The minimum direct gaps of 6 crystals of three elements, calculated at the PBE0 level with VASP, are listed in the table. The geometries used here were obtained from an earlier relaxation with LDA. Mean atomic masses were obtained from the formulae rather than from the calculations.

| crystal | minimum direct gap (eV) | mean atomic mass (u) |
|---|---|---|
| PbZrO3 (P4mm) | 4.400 | 69.28 |
| TaAlO4 (I-4m2) | 4.749 | 45.32 |
| LaYO3 (P3m1) | 6.733 | 55.16 |
| BaCO3 (R32) | 6.902 | 39.47 |
| BaCO3 (Pnma) | 7.078 | 39.47 |
| Si2GeO6 (C222) | 7.610 | 24.98 |

With 7.610 eV, the minimum direct gap of Si2GeO6 is the largest in the set. The smallest minimum direct gap, 4.400 eV, is calculated for PbZrO3. In most cases, the minimum direct gap is smaller where the mean atomic mass is higher. An exception is provided by LaYO3 and TaAlO4: LaYO3 has the higher mean atomic mass (55.16 u against 45.32 u), yet its minimum direct gap is larger (6.733 eV against 4.749 eV).